Calculations with LDA+U in GPAW were performed for 9 crystals that contain copper, and the resulting net spin moments per atom are collected in the table below. The geometries were taken from an earlier relaxation with PBEsol. The mean atomic mass is included for reference. It is obtained from the formula, not from the calculations.

```json
[
  {"crystal": "ZnCu2SnO4 (P-3m1)", "net moment per atom (μB)": 0.000, "mean atomic mass (u)": 47},
  {"crystal": "FeCuO2 (C2/m)", "net moment per atom (μB)": 0.000, "mean atomic mass (u)": 38},
  {"crystal": "BaYCuRuO5 (P4mm)", "net moment per atom (μB)": 0.000, "mean atomic mass (u)": 52},
  {"crystal": "ZnCu2SiO4 (P-3m1)", "net moment per atom (μB)": 0.000, "mean atomic mass (u)": 36},
  {"crystal": "In2CuSnO6 (P-6m2)", "net moment per atom (μB)": 0.112, "mean atomic mass (u)": 51},
  {"crystal": "CuSiO3 (R3c)", "net moment per atom (μB)": 0.200, "mean atomic mass (u)": 28},
  {"crystal": "Cu4SiSnO8 (I-4)", "net moment per atom (μB)": 0.286, "mean atomic mass (u)": 38},
  {"crystal": "BaYCrCuO5 (P4mm)", "net moment per atom (μB)": 0.355, "mean atomic mass (u)": 47},
  {"crystal": "MnCoCu2O4 (I-4m2)", "net moment per atom (μB)": 0.916, "mean atomic mass (u)": 38}
]
```

The values of the net spin moment per atom and of the mean atomic mass show no evident relation to each other in this table.